# Crystals of space group Pnnm compared by bulk modulus, lattice parameter a and maximum zone-centre phonon frequency without LO shift

Below you will find 17 crystals of space group Pnnm, each with its bulk modulus, lattice parameter a and maximum zone-centre phonon frequency without LO shift. These numbers were calculated, not measured: the method is PET-MAD-S 1.6, and the program is UPET.

<table>
<tr><th>crystal</th><th>bulk modulus (GPa)</th><th>a (Å)</th><th>max. phonon at Γ, no LO shift (cm⁻¹)</th></tr>
<tr><td>RuBi2</td><td>101.5</td><td>6.20</td><td>209</td></tr>
<tr><td>CuAuSn2</td><td>82.0</td><td>5.26</td><td>213</td></tr>
<tr><td>CuIrGe2</td><td>149.2</td><td>5.11</td><td>267</td></tr>
<tr><td>RuSe2</td><td>135.6</td><td>4.89</td><td>277</td></tr>
<tr><td>FeSe2</td><td>116.7</td><td>4.78</td><td>299</td></tr>
<tr><td>RuAs2</td><td>145.2</td><td>5.45</td><td>309</td></tr>
<tr><td>OsSe2</td><td>166.0</td><td>4.89</td><td>318</td></tr>
<tr><td>OsAs2</td><td>162.2</td><td>5.43</td><td>320</td></tr>
<tr><td>TiMoN2</td><td>254.4</td><td>4.98</td><td>541</td></tr>
<tr><td>TaMoN2</td><td>277.9</td><td>4.96</td><td>561</td></tr>
<tr><td>NbMoN2</td><td>295.3</td><td>5.00</td><td>580</td></tr>
<tr><td>ZrMoN2</td><td>280.1</td><td>5.15</td><td>582</td></tr>
<tr><td>Zn2C</td><td>131.8</td><td>4.73</td><td>598</td></tr>
<tr><td>RuMoN2</td><td>290.7</td><td>4.88</td><td>600</td></tr>
<tr><td>VMoN2</td><td>293.9</td><td>4.87</td><td>607</td></tr>
<tr><td>HfMoN2</td><td>300.8</td><td>5.13</td><td>624</td></tr>
<tr><td>WMoN2</td><td>327.0</td><td>4.91</td><td>632</td></tr>
</table>

The bulk modulus runs from 82.0 GPa for CuAuSn2 up to 327.0 GPa for WMoN2. There is a tendency here: a higher maximum zone-centre phonon frequency without LO shift usually goes along with a higher bulk modulus. Here is one case that does not fit: the maximum zone-centre phonon frequency without LO shift is 598 cm⁻¹ for Zn2C and 318 cm⁻¹ for OsSe2, while the bulk modulus is 131.8 GPa for Zn2C and 166.0 GPa for OsSe2, so Zn2C has the lower bulk modulus of the two. Look at the series VMoN2 293.9 GPa, NbMoN2 295.3 GPa, TaMoN2 277.9 GPa. Only one element is swapped, each time for the next one down its group, yet the bulk modulus does not move in one direction throughout. If you take only the 8 crystals that contain molybdenum, their bulk modulus averages 290.0 GPa, compared with 132.2 GPa for the rest. A similar maximum zone-centre phonon frequency without LO shift does not mean a similar bulk modulus: Zn2C and RuMoN2 have 598 cm⁻¹ and 600 cm⁻¹, but 131.8 GPa and 290.7 GPa.